Lattice parameter a and density of crystals of space group Pmm2 that contain phosphorus from calculation

The following table gives the lattice parameter a and density for 10 crystals of space group Pmm2 that contain phosphorus. These values come from PBE+D3(BJ) calculations carried out in GPAW. Mean atomic masses are obtained from the formula and are not results of the calculations.

| crystal | a (Å) | mean atomic mass (u) | density (g/cm³) |
|---|---|---|---|
| GaBiAsP | 4.03 | 96.15 | 5.81 |
| ZrMoPI | 3.39 | 86.26 | 6.99 |
| GaInSbP | 4.20 | 84.32 | 5.18 |
| ZrMoPBr | 3.27 | 74.51 | 6.70 |
| AlIn3As2P2 | 4.15 | 72.90 | 4.77 |
| ZrMoPCl | 3.21 | 63.40 | 6.27 |
| AlInAsP | 4.07 | 61.92 | 4.28 |
| ZrTiP2Cl2 | 3.54 | 45.32 | 3.53 |
| B4As2PN | 3.13 | 29.76 | 3.36 |
| B2PN | 2.83 | 16.65 | 2.32 |

The density is highest for ZrMoPI (6.99 g/cm³) and lowest for B2PN (2.32 g/cm³). Where the mean atomic mass is higher, the density is usually higher too. GaBiAsP departs from this trend. Its mean atomic mass is higher than that of ZrMoPBr (96.15 u against 74.51 u), yet its density is lower (5.81 g/cm³ against 6.70 g/cm³). Although the atoms of GaBiAsP are heavier on average, its volume per atom of 27.50 Å³, compared with 18.46 Å³ for ZrMoPBr, gives it the lower density.